## Band gap and effective electron mass for a set of crystals that contain iodine

The band gap and effective electron mass given below were computed for 6 crystals that contain iodine at the PBE level, with GPAW with local orbitals used for all runs. The structures used were not relaxed with the present method but had been relaxed earlier with PBEsol.

| crystal | band gap (eV) | electron mass (mₑ) |
|---|---|---|
| In2IBr (C2/m) | 0.916 | 0.188 |
| Cu2ICl (P-4m2) | 0.633 | 0.164 |
| TaCu3As2I2 (Cc) | 0.447 | 1.341 |
| In4I2BrCl (Cm) | 0.997 | 0.195 |
| LiCuI2 (Pmn2_1) | 1.721 | 0.234 |
| In2ICl (C2/m) | 1.089 | 0.203 |

No clear relation between effective electron mass and band gap is seen in this table. The largest band gap in the table is found for LiCuI2 (1.721 eV), and the smallest band gap for TaCu3As2I2 (0.447 eV).

The band gaps given here were calculated with PBE, which typically yields values below the measured ones.